For 11 crystals that contain oxygen, the band gaps were computed with PW91. The program used was GPAW 26.7.0. The table summarises the results. The geometry of each crystal was fixed in advance by a relaxation with PBE. We should point out that the mean atomic mass is simply obtained from the formula and was not calculated.

| crystal | mean atomic mass (u) | band gap (eV) |
|---|---|---|
| NbO2 (rutile) | 42 | 0.0 |
| FeNiO2 (P4/mmm) | 37 | 0.0 |
| Li2TaOsO6 (R3) | 48 | 0.0 |
| Sc2SeO2 (I4/mmm) | 40 | 1.2 |
| HfPbSO2 (P4/mmm) | 90 | 1.4 |
| CaSn2PbO6 (Amm2) | 58 | 1.6 |
| SrTiO3 (I4/mcm) | 37 | 1.9 |
| SiGeSn2O8 (R3m) | 39 | 2.0 |
| ZrTiPb2O6 (Pmm2) | 65 | 2.4 |
| Ca2TiSnO6 (Amm2) | 34 | 2.5 |
| HfSnPb2O6 (Fm-3m) | 81 | 2.5 |

Of the crystals in the table, 3 contain titanium. Their mean band gap is 2.3 eV, whereas the remaining crystals have a mean of 1.1 eV. In this table, mean atomic mass and band gap show no clear relation to each other.